# Calculated outward shift of the neighbours, defect formation energy and maximum shift of a host atom for point defects in crystals that contain germanium

This table covers outward shift of the neighbours, defect formation energy and maximum shift of a host atom for 15 point defects in crystals that contain germanium. The numbers come from calculations. They were run in UPET with PET-OMAD-S.

\begin{tabular}{lrrrrr}
\hline
crystal & crystal structure & defect & mean outward shift of neighbours (Å) & defect formation energy (eV) & max. shift of a host atom (Å) \\
\hline
Li2Ag4GeSn & R-3m & Li-on-Ge antisite, cell of 32 atoms & -0.01 & -0.118 & 0.02 \\
LiPd2Ge & Heusler & Ge vacancy, cell of 31 atoms & 0.02 & 2.247 & 0.04 \\
SiGe2 & P3m1 & Si-on-Ge antisite (next to 3 Ge and 1 Si), +4.5\% biaxial strain in the (0001) plane, cell of 24 atoms & -0.04 & -0.088 & 0.04 \\
Si5Ge2C3 & R3m & Ge-on-Si antisite (site 1 of 5), cell of 30 atoms & 0.07 & 0.625 & 0.11 \\
NbW2Si5Ge & Cm & Ge-on-W antisite (next to 2 Ge and 8 Si), cell of 27 atoms & 0.09 & 3.913 & 0.13 \\
MoSiGe & I4mm & Ge vacancy, cell of 26 atoms & 0.00 & 1.887 & 0.16 \\
Pd6Si2Ge & P3 & Si vacancy (site 2 of 2), cell of 26 atoms & -0.05 & 2.568 & 0.18 \\
W3MoSi6Ge2 & Pm & Si vacancy (next to 2 Ge, 3 Si and 5 W), cell of 23 atoms & -0.02 & 2.151 & 0.18 \\
HfGe2 & Cmcm & Ge vacancy (8-fold site), cell of 29 atoms & -0.07 & 0.250 & 0.20 \\
W5Si6Ge4 & Cm & Ge vacancy (site 1 of 4), cell of 29 atoms & -0.05 & 1.246 & 0.22 \\
GeSn2C & R3m & Ge vacancy, cell of 27 atoms & -0.36 & -0.371 & 0.45 \\
SiGe7 & Amm2 & Si vacancy, cell of 31 atoms & -0.36 & 2.204 & 0.48 \\
Si3Ge5 & P3m1 & Si vacancy (site 3 of 3), cell of 31 atoms & -0.17 & 2.492 & 0.50 \\
Si3Ge13 & Cm & Si vacancy (site 3 of 3), cell of 31 atoms & -0.30 & 2.180 & 0.61 \\
Si11Ge3 & Cm & Ge vacancy (site 2 of 3), cell of 55 atoms & -0.48 & 2.840 & 0.61 \\
\hline
\end{tabular}

The maximum shift of a host atom tends to go against the outward shift of the neighbours. Crystals whose outward shift of the neighbours is larger mostly have a maximum shift of a host atom that is smaller. An exception is the Ge-on-W antisite in NbW2Si5Ge compared with the Li-on-Ge antisite in Li2Ag4GeSn. Its outward shift of the neighbours is larger: 0.09 Å versus -0.01 Å. Its maximum shift of a host atom is larger: 0.13 Å versus 0.02 Å. All defects here carry no charge. Atoms are exchanged with the pure elements.